Values of elastic constant C11 and Debye temperature were computed with r2SCAN in VASP for 12 crystals of two elements. They are listed below.

```
crystal              C11 (GPa)  elastic Debye temperature (K)
SiC3 (P-4m2)             666.6                         1493.4
TaP (WC type)            307.9                          453.4
ZrCo2 (cubic Laves)      302.2                          457.3
TaAl3 (I4/mmm)           271.6                          535.6
LaAs (rock salt)         158.4                          289.5
MnCu3 (Cu3Au type)       157.3                          341.3
SnO2 (Fd-3m)             149.5                          436.7
LuAg (CsCl type)         114.8                          210.4
AlSb (Pa-3)              101.6                          313.1
InAs (wurtzite)           98.0                          246.0
SrTe (rock salt)          82.4                          214.0
K2O (antifluorite)        67.3                          296.3
```

The elastic constant C11 ranges from 67.3 GPa for K2O to 666.6 GPa for SiC3. The Debye temperature and the elastic constant C11 tend to increase together: crystals with a higher Debye temperature mostly have a higher elastic constant C11.

This does not hold for K2O and LuAg: K2O has the higher Debye temperature of the two, 296.3 K compared with 210.4 K, while its elastic constant C11 of 67.3 GPa is lower than the 114.8 GPa of LuAg. The same kind of exception occurs for TaAl3 and TaP. Although TaAl3 has the higher Debye temperature of the two (535.6 K against 453.4 K), its elastic constant C11 is lower: 271.6 GPa against 307.9 GPa.